Band gaps in a set of crystals that contain lead

The table below gives the band gaps of 8 crystals that contain lead, calculated with r2SCAN in VASP 6.6.1. The crystal structures were relaxed beforehand with PBEsol, a different method from the one used for the values here. Unlike the other columns, the mean atomic mass is taken from the formula rather than from the calculations.

| crystal | structure | mean atomic mass (u) | band gap (eV) |
|---|---|---|---|
| CaHfSnPbO6 | Pmm2 | 64.0 | 3.96 |
| ScNbPb2O6 | Pmm2 | 64.8 | 2.69 |
| Rb2PbO3 | Cmcm | 71.0 | 1.85 |
| Cs2PbCl6 | Fm-3m | 76.2 | 1.69 |
| Pb5SeS4 | R-3m | 124.3 | 0.56 |
| SnPb3Se4 | P4/mmm | 132.0 | 0.00 |
| Cd2Pb2Sb3P | C2 | 129.4 | 0.00 |
| GeSnPbC | P3m1 | 102.6 | 0.00 |

A mean band gap of 2.83 eV is found for the 3 crystals that contain oxygen, and one of 0.45 eV for those that do not. There is a general tendency for the band gap to be smaller where the mean atomic mass is higher, although the pattern is not strict. One departure from the trend involves Pb5SeS4 and GeSnPbC. The mean atomic mass is 124.3 u for Pb5SeS4 and 102.6 u for GeSnPbC, whereas the band gap is 0.56 eV and 0.00 eV respectively, so the band gap of Pb5SeS4 is larger despite its higher mean atomic mass.